**Table of band gaps for crystals of three elements**

For 17 crystals of three elements, we worked out the band gaps. The method was G0W0@PBE, and the program was ABINIT. The table shows the values. The relaxation of the structures was done beforehand, with PBEsol. The mean atomic mass is fixed by the formula. The calculations do not change it.

| crystal | mean atomic mass (u) | band gap (eV) |
|---|---|---|
| TiGeO4 (Cmmm) | 31 | 2.8 |
| GaAlN2 (P-6m2) | 31 | 3.0 |
| CaClF (P4/nmm) | 32 | 9.0 |
| NaNbO3 (P4mm) | 33 | 3.0 |
| Mg2ZnS3 (P-3m1) | 35 | 2.7 |
| SrTiO3 (P4mm) | 37 | 3.4 |
| Al2AsP (P-4m2) | 40 | 1.9 |
| Ca3SeS2 (P-6m2) | 44 | 3.4 |
| RbNbO3 (Amm2) | 45 | 3.5 |
| K2BrCl (P4/mmm) | 48 | 7.4 |
| Ca3SbN (Pm-3m) | 51 | 0.8 |
| HfGeO4 (Cmmm) | 53 | 3.3 |
| CsNa2As (Heusler) | 63 | 1.2 |
| RbAgS (P4/nmm) | 75 | 1.4 |
| CsICl2 (R-3m) | 83 | 4.4 |
| YTlBr4 (Cmmm) | 102 | 4.7 |
| ZrPtGe (half-Heusler) | 120 | 1.7 |

There is no clear trend between band gap and mean atomic mass in this set of crystals. Taking only the 3 crystals that contain chlorine, the mean band gap is 6.9 eV. Taking all the others, it is 2.6 eV. CaClF has the largest band gap in the table, at 9.0 eV. Ca3SbN has the smallest band gap, at 0.8 eV.